The table lists the volume per atom and net spin moment per atom of 8 crystals of three elements, which we calculate with PBE+U in VASP 6.6.1.

| crystal | structure | volume per atom (Å³) | net moment per atom (μB) |
|---|---|---|---|
| CrAg3O3 | P4_2/mnm | 14.37 | 0.40 |
| LiMn3O6 | Cm | 10.12 | 1.00 |
| EuGa9Fe2 | P6/mmm | 17.76 | 0.58 |
| Ba5V5O14 | P-3m1 | 15.14 | 0.21 |
| SrMnO3 | C222_1 | 12.20 | 0.00 |
| GdCoB4 | Pbam | 9.70 | 1.16 |
| Mn3Fe2O8 | Cmce | 11.19 | 0.08 |
| VHgF6 | P4_2/mcm | 13.33 | 0.12 |

We find no clear connection between the net spin moment per atom and the volume per atom of these crystals. Averaged over the 3 crystals that contain manganese, the volume per atom is 11.17 Å³, compared with 14.06 Å³ for the rest.